Calculations with PET-MAD-S 1.6+D3(BJ) in UPET supplied the maximum zone-centre phonon frequency without LO shift, minimum optical phonon frequency and lattice parameter a shown for the 7 crystals of space group P-4m2 that contain tellurium in this table.

```
crystal     max. phonon at Γ, no LO shift (cm⁻¹)  min. optical phonon at Γ (cm⁻¹)   a (Å)
MgZnTe2                                    283.8                               58  4.3880
ZnCdTe2                                    176.4                               47  4.4190
LiIn3P2Te2                                 363.0                               41  4.2716
HgZnTe2                                    179.0                               35  4.4260
In3CuP2Te2                                 309.8                               47  4.2520
Zn2TeSe                                    202.0                               67  4.1389
ZnPbTe2                                    161.8                               28  4.4980
```

As a rule, though with exceptions, a crystal whose minimum optical phonon frequency is higher has a smaller lattice parameter a. Not every pair follows it, however. For MgZnTe2 the minimum optical phonon frequency is 58 cm⁻¹ and for In3CuP2Te2 it is 47 cm⁻¹, so MgZnTe2 has the higher minimum optical phonon frequency, but its lattice parameter a of 4.3880 Å is larger than the 4.2520 Å found for In3CuP2Te2. Of the crystals in the table, ZnPbTe2 has the largest lattice parameter a, at 4.4980 Å, and Zn2TeSe has the smallest, at 4.1389 Å.